Calculated values (PBEsol+D3, SIESTA 5.4.2) of the ionisation energy and minimum direct gap are tabulated for 8 films with (110) faces. The calculations used structures previously relaxed with PBEsol.

| crystal | crystal structure | film | ionisation energy (eV) | minimum direct gap (eV) |
|---|---|---|---|---|
| InAgS2(110) | I-42d | 4.1 Å | 6.082 | 2.3 |
| GaN(110) | zinc blende | 9.5 Å | 5.744 | 1.7 |
| NaLiAl2Se4(110) | C222_1 | 13.2 Å | 5.300 | 2.5 |
| SiC(110) | zinc blende | 7.7 Å, H-capped | 5.135 | 2.1 |
| Ga2SbP(110) | – | 9 Å, P at the surface | 4.742 | 0.5 |
| Ga2SbAs(110) | – | 9 Å, As at the surface | 4.647 | 0.8 |
| GaSb(110) | – | 9 Å, Sb at the surface | 4.437 | 1.1 |
| Ga2BiSb(110) | – | 9 Å, Bi at the surface | 3.939 | 0.8 |

Where the ionisation energy is higher, the minimum direct gap is mostly larger too. Against the tendency, the minimum direct gap of Ga2SbP(110) is smaller than that of GaSb(110) (0.5 eV against 1.1 eV), although Ga2SbP(110) has the higher ionisation energy (4.742 eV against 4.437 eV). The minimum direct gap of NaLiAl2Se4(110), 2.5 eV, is the largest minimum direct gap in the table. At the other end stands Ga2SbP(110) with 0.5 eV. Split by whether they contain antimony, the crystals give mean minimum direct gaps of 0.8 eV (4 crystals) and 2.1 eV (the rest).